Calculations with PBE in CP2K 2026.2 were carried out for 6 crystals of space group I-43d. The table gives the resulting density, lattice parameter a and maximum zone-centre phonon frequency without LO shift.

```
crystal	density (g/cm³)	a (Å)	max. phonon at Γ, no LO shift (cm⁻¹)
Sn3N4	6.332	7.5616	650.2
Si3Sb4	4.886	9.1920	315.6
Sr4P3	3.626	9.3301	223.2
Sr4Pb3	5.740	10.3998	106.1
Sr4As3	4.372	9.5611	146.0
Sr4Sn3	4.389	10.2264	111.4
```

Sorting the table by the lattice parameter a gives precisely the reverse of the order by the maximum zone-centre phonon frequency without LO shift. The highest maximum zone-centre phonon frequency without LO shift in the table belongs to Sn3N4, at 650.2 cm⁻¹. The lowest belongs to Sr4Pb3, at 106.1 cm⁻¹.

Measured volumes are generally slightly smaller than those from PBE, and measured densities correspondingly slightly higher.